## Films that contain phosphorus compared by surface energy and mean nearest-neighbour distance

For 14 films that contain phosphorus, the surface energy and mean nearest-neighbour distance were calculated with r2SCAN, using GPAW, and the results are collected in the following table.

| crystal | crystal structure | film | surface energy (J/m²) | mean nearest-neighbour distance (Å) |
|---|---|---|---|---|
| MoP(11-20) | WC type | 8.0 Å | 2.594 | 2.4120 |
| TaP(110) | I4_1md | 7.1 Å | 2.407 | 2.4553 |
| NbP(110) | I4_1md | 3.5 Å | 2.169 | 2.4578 |
| B3AsP2(11-20) | P3m1 | 9.8 Å | 1.836 | 1.9486 |
| AlGeP(11-20) | P3m1 | 5.9 Å | 1.110 | 2.3538 |
| GaP(0001) | R-3m | 6.4 Å | 0.932 | 2.2606 |
| ZnSiAsP(010) | Cc | 7.7 Å | 0.872 | 2.2967 |
| Al2BAsP2(100) | I-4m2 | 9.1 Å | 0.853 | 2.1936 |
| Ga3As2P(010) | Imm2 | 17.8 Å | 0.725 | 2.3974 |
| Al3As2P(100) | I-4m2 | 4.0 Å | 0.724 | 2.3410 |
| CdGeP2(110) | I-42d | 8.1 Å | 0.723 | 2.3553 |
| InP(11-20) | wurtzite | 8.4 Å | 0.640 | 2.5164 |
| Al2SbP(11-20) | R3m | 12.4 Å | 0.634 | 2.4295 |
| Al2PN(11-20) | P3m1 | 8.6 Å | 0.379 | 1.9754 |

Within this set of crystals, the surface energy does not appear to depend on the mean nearest-neighbour distance in any systematic way. The surface energy is highest for MoP(11-20), at 2.594 J/m², and lowest for Al2PN(11-20), at 0.379 J/m².